The table below lists the volume per atom, elastic constant C33, elastic constant C12 and transverse speed of sound of 10 crystals of space group I-42m, all calculated with r2SCAN in the unnamed plane-wave code.

\begin{tabular}{lrrrr}
\hline
crystal & volume per atom (Å³) & C33 (GPa) & C12 (GPa) & transverse speed of sound (km/s) \\
\hline
In2HgTe4 & 36.04 & 36.56 & 25.3 & 1.5 \\
Na3BiO4 & 16.84 & 53.92 & 42.2 & 1.8 \\
In4GeSb2Se & 32.47 & 65.20 & 36.1 & 2.0 \\
AlNi2AgTe4 & 26.46 & 68.01 & 53.4 & 1.4 \\
Cu2HgSiSe4 & 22.52 & 82.64 & 56.8 & 2.0 \\
Ga4GeSb2Se & 26.33 & 88.66 & 39.9 & 2.5 \\
Al4GeSb2Se & 26.57 & 90.24 & 43.2 & 2.9 \\
GaCd2CuS4 & 21.80 & 96.71 & 58.6 & 2.3 \\
ZnCu2GeS4 & 18.52 & 113.36 & 69.0 & 2.9 \\
ZnGa2SiAs4 & 22.10 & 117.69 & 50.7 & 3.1 \\
\hline
\end{tabular}

The transverse speed of sound is highest for ZnGa2SiAs4 and lowest for AlNi2AgTe4, at 3.1 km/s and 1.4 km/s respectively. The transverse speed of sound and the elastic constant C33 go roughly together in this table, in that a higher transverse speed of sound usually comes with a higher elastic constant C33.

Comparing Na3BiO4 and AlNi2AgTe4 shows an exception. The transverse speed of sound is higher for Na3BiO4 (1.8 km/s) than for AlNi2AgTe4 (1.4 km/s). The elastic constant C33, however, is lower for Na3BiO4 (53.92 GPa) than for AlNi2AgTe4 (68.01 GPa). In Al4GeSb2Se 2.9 km/s, Ga4GeSb2Se 2.5 km/s, In4GeSb2Se 2.0 km/s, where only one element moves down its group of the periodic table, the transverse speed of sound goes down each time.